I ran SevenNet-0 calculations in SevenNet for 14 crystals that contain tungsten. The table gives their density and volume per atom. The mean atomic mass is not a result of the calculations. It follows from the formula.

```
crystal,density (g/cm³),volume per atom (Å³),mean atomic mass (u)
TaW (P4/nmm),17.7,17.1,182.39
WMoO6 (P4mm),5.4,14.5,46.97
TaNb3W4Mo4 (Cm),13.1,16.7,131.57
W5Mo (Cmmm),17.4,16.2,169.19
TiTaW2 (Heusler),15.0,16.5,149.12
TaWMo (I4mm),15.3,16.7,153.58
TaW (CsCl type),17.7,17.1,182.39
WP (WC type),12.1,14.7,107.41
PdWGe (P-62m),13.2,15.2,120.96
TaWMo2N2 (P2_1/m),13.1,12.4,97.45
CoWGe (P-62m),12.9,13.5,105.13
W2MoTeO12 (Pmmm),5.7,14.2,48.95
W3MoO12 (P4mm),6.0,14.5,52.47
Ca2WN2 (C2/m),5.8,16.8,58.40
```

The mean volume per atom is 14.4 Å³ for the 3 crystals that contain oxygen. It is 15.7 Å³ for all others. Crystals with a higher mean atomic mass mostly have a larger volume per atom as well. It is a tendency, not a strict rule. W5Mo and Ca2WN2 go against this. W5Mo has the higher mean atomic mass, 169.19 u against 58.40 u. Yet its volume per atom is smaller, 16.2 Å³ against 16.8 Å³.